### Computed mean nearest-neighbour distance and density for crystals that contain nitrogen

All entries are calculated values: the mean nearest-neighbour distance and density of 9 crystals that contain nitrogen, computed with vdW-DF-cx using VASP.

| crystal | structure | mean nearest-neighbour distance (Å) | density (g/cm³) |
|---|---|---|---|
| LiN3 | C2/m | 1.43 | 1.900 |
| AlN | wurtzite | 1.90 | 3.233 |
| GaAlN2 | P3m1 | 1.91 | 4.717 |
| YGaN2 | P3m1 | 2.02 | 5.265 |
| Zr2Ti2CN3 | R-3m | 2.20 | 6.334 |
| In2PN | P-3m1 | 2.49 | 6.838 |
| NbN | P-62m | 2.08 | 7.847 |
| HfN | zinc blende | 2.11 | 11.045 |
| HfN | NiAs type | 2.25 | 13.982 |

A larger mean nearest-neighbour distance is, for most entries, accompanied by a higher density. The trend does not hold for Zr2Ti2CN3 and NbN. Although the mean nearest-neighbour distance of Zr2Ti2CN3, 2.20 Å, is larger than that of NbN, 2.08 Å, the density of Zr2Ti2CN3 (6.334 g/cm³) is lower than that of NbN (7.847 g/cm³). With 2.49 Å, In2PN has the largest mean nearest-neighbour distance of all entries, whereas the mean nearest-neighbour distance of LiN3, 1.43 Å, is the smallest.